Computed elastic constant C11, volume per atom and elastic constant C12 for crystals that contain lanthanum

The table below lists the elastic constant C11, volume per atom and elastic constant C12 of 11 crystals that contain lanthanum, all calculated with PET-OMat-S in UPET.

| crystal | C11 (GPa) | volume per atom (Å³) | C12 (GPa) |
|---|---|---|---|
| LaScO3 (P-3m1) | 148.0 | 13.997 | 181 |
| LaFeRu2O6 (R3) | 263.2 | 11.869 | 170 |
| LaGdPt4 (F-43m) | 201.2 | 19.762 | 117 |
| LaPd2Si (R-3m) | 145.4 | 20.382 | 86 |
| LaFe3Si2 (P6/mmm) | 174.2 | 14.808 | 83 |
| La2AlAg5 (R-3m) | 52.8 | 22.772 | 71 |
| LaMgAg2 (Heusler) | 71.8 | 23.913 | 48 |
| LaGa3Rh (I4mm) | 110.3 | 20.210 | 45 |
| LaCeCo2Si2 (P4mm) | 152.0 | 19.368 | 38 |
| LiLa2ZnIn2 (P-6m2) | 78.2 | 26.638 | 29 |
| LaSm (R-3m) | 50.1 | 35.449 | 18 |

In most cases, a crystal with a larger volume per atom showed a lower elastic constant C11. Against this tendency, the elastic constant C11 of LaGdPt4 (201.2 GPa) was higher than that of LaScO3 (148.0 GPa), even though LaGdPt4 had the larger volume per atom (19.762 Å³ against 13.997 Å³). At the top of the range for elastic constant C11 stood LaFeRu2O6 with 263.2 GPa, and at the bottom stood LaSm with 50.1 GPa.